**Summary of computed shear modulus, mean nearest-neighbour distance, effective hole mass and density for crystals that contain arsenic**

Calculations with optB88-vdW, carried out in CP2K, gave the shear modulus, mean nearest-neighbour distance, effective hole mass and density of 9 crystals that contain arsenic shown in the table.

```
crystal            shear modulus (GPa)  mean nearest-neighbour distance (Å)  hole mass (mₑ)  density (g/cm³)
Al3As2P (I-4m2)                  44.34                                 2.44           0.276            3.205
Al4As3P (P-43m)                  43.89                                 2.43           0.264            3.309
AlGa2As2P (I-4m2)                43.44                                 2.44           0.143            4.202
GaAlAs2 (P-4m2)                  40.38                                 2.49           0.124            4.296
Al6Sb3As2P (Cm)                  35.64                                 2.50           0.210            3.727
Al2SbAs (R3m)                    34.70                                 2.54           0.192            3.878
AlInAsP (P3m1)                   33.35                                 2.50           0.137            4.113
SrCa2As2 (P-3m1)                 22.36                                 2.99           0.519            3.458
Ca2AsBr (P-6m2)                  10.28                                 2.93           0.844            2.930
```

The shear modulus ranged from 10.28 GPa for Ca2AsBr to 44.34 GPa for Al3As2P. When the crystals were compared pairwise, the one with the larger mean nearest-neighbour distance usually had the lower shear modulus. The trend was broken by Al3As2P and Al4As3P: although the mean nearest-neighbour distance was larger for Al3As2P (2.44 Å) than for Al4As3P (2.43 Å), the shear modulus of Al3As2P was higher, at 44.34 GPa against 43.89 GPa. A mean shear modulus of 40.13 GPa was found for the 5 crystals that contain phosphorus, against 26.93 GPa for the others.